## Calculated volume per atom and band gap of crystals of space group C2

Using PBE+D3(BJ) in GPAW, we calculated the volume per atom and band gap of 7 crystals of space group C2, and the results are collected in the table below. Unlike the other columns, the mean atomic mass was not calculated but simply read off the chemical formula.

| crystal | volume per atom (Å³) | band gap (eV) | mean atomic mass (u) |
|---|---|---|---|
| Te11Se | 31.10 | 0.0 | 123.55 |
| TiNbI8 | 36.15 | 0.0 | 115.60 |
| TaNbCl8 | 24.13 | 1.0 | 55.75 |
| BiSbBr6 | 34.73 | 2.3 | 101.27 |
| ZnCdAs2S6 | 21.45 | 1.5 | 52.00 |
| Se5O | 23.08 | 0.6 | 68.48 |
| AsP | 19.56 | 0.0 | 52.95 |

No crystal in the table has a volume per atom above that of TiNbI8, which comes to 36.15 Å³, and none falls below that of AsP, at 19.56 Å³. A larger volume per atom tends to go with a higher mean atomic mass in this table. One pair that breaks the pattern is TiNbI8 and Te11Se. Although TiNbI8 has a larger volume per atom (36.15 Å³, compared with 31.10 Å³ for Te11Se), its mean atomic mass is lower (115.60 u, compared with 123.55 u).